### Distance to the site's neighbours, change in volume per atom and maximum gap near the Fermi level of gallium-doped crystals

The table gives calculated values for 9 gallium-doped crystals. It shows the distance to the site's neighbours, change in volume per atom and maximum gap near the Fermi level. We used LDA in VASP for all of them.

| crystal | crystal structure | defect | mean distance to neighbours (Å) | change in volume (%) | max. gap near the Fermi level (eV) |
|---|---|---|---|---|---|
| Si3Ge3N8 | Pm | Ga-doped, cell of 28 atoms | 1.86 | 2.2 | 3.3 |
| Mg2ZnO3 | P3m1 | Ga-doped, cell of 36 atoms | 1.88 | 0.9 | 1.5 |
| Si3GeO8 | C2/m | Ga-doped, cell of 36 atoms | 1.91 | 2.3 | 4.0 |
| ScAlO3 | R3c | Ga-doped, cell of 40 atoms | 1.97 | 1.2 | 4.7 |
| HfGeO4 | Cmmm | Ga-doped, cell of 24 atoms | 2.00 | 1.1 | 2.1 |
| Sc2AlN3 | Cmcm | Ga-doped, cell of 24 atoms | 2.18 | 0.8 | 0.3 |
| Al2CdS4 | I-4 | Ga-doped, cell of 35 atoms | 2.27 | 0.0 | 2.8 |
| NiSi3P4 | I-42m | Ga-doped, cell of 32 atoms | 2.32 | 0.7 | 0.2 |
| InP | zinc blende | Ga-doped, cell of 32 atoms | 2.37 | −1.4 | 0.6 |

The maximum gap near the Fermi level is largest for Ga-doped ScAlO3, at 4.7 eV. It is smallest for Ga-doped NiSi3P4, at 0.2 eV. Crystals with a larger maximum gap near the Fermi level mostly have a larger change in volume per atom as well. This is a trend, not a strict rule. Ga-doped Al2CdS4 does not fit the trend when compared with Ga-doped Mg2ZnO3. It has the larger maximum gap near the Fermi level of the two (2.8 eV and 1.5 eV). However, its change in volume per atom is smaller (0.0 % and 0.9 %). One more exception is Ga-doped InP compared with Ga-doped NiSi3P4. Its maximum gap near the Fermi level is larger, 0.6 eV against 0.2 eV. Its change in volume per atom is smaller, −1.4 % against 0.7 %. We split the table into two groups. The 4 crystals that contain oxygen have a mean maximum gap near the Fermi level of 3.1 eV. The others average 1.4 eV.